Volume per atom and density of crystals of space group P4/mmm

The table below collects the volume per atom and density for 15 crystals of space group P4/mmm, computed with PBE in VASP. As for the mean atomic mass, that's read straight off the formula rather than computed.

| crystal | volume per atom (Å³) | density (g/cm³) | mean atomic mass (u) |
|---|---|---|---|
| Cs2SnPbI6 | 51.39 | 4.4 | 135.31 |
| AuBi | 24.18 | 13.9 | 202.97 |
| Sr2SO | 23.38 | 4.0 | 55.82 |
| LaZnPt2 | 19.64 | 12.6 | 148.61 |
| In2Pt8Bi | 17.94 | 16.8 | 181.75 |
| NbMo | 17.21 | 9.1 | 94.43 |
| AlPt5P | 15.27 | 16.1 | 147.62 |
| Ni4AgAuSn2 | 14.88 | 10.8 | 97.13 |
| Ti2Al2RhRu3 | 14.18 | 8.1 | 69.48 |
| KYHf2O6 | 13.68 | 7.1 | 58.10 |
| Ca2CuAsO4 | 12.94 | 4.5 | 35.33 |
| Ca2TiMoO6 | 12.04 | 4.4 | 32.00 |
| Fe5Co4Ni | 11.51 | 8.3 | 57.36 |
| ZrAl2PbO6 | 10.46 | 7.1 | 44.84 |
| Mg6CdFeO8 | 10.38 | 4.4 | 27.63 |

As a rough rule in this table, a larger volume per atom goes along with a higher mean atomic mass, with some exceptions. Not every pair fits. With 23.38 Å³, Sr2SO has a larger volume per atom than Ni4AgAuSn2 (14.88 Å³), and still its mean atomic mass of 55.82 u is lower than that of Ni4AgAuSn2, 97.13 u. Nothing in the table has a volume per atom above that of Cs2SnPbI6, 51.39 Å³, or below that of Mg6CdFeO8, 10.38 Å³.

These are calculations, so they do not show whether every crystal here can be made. A few exist only on paper.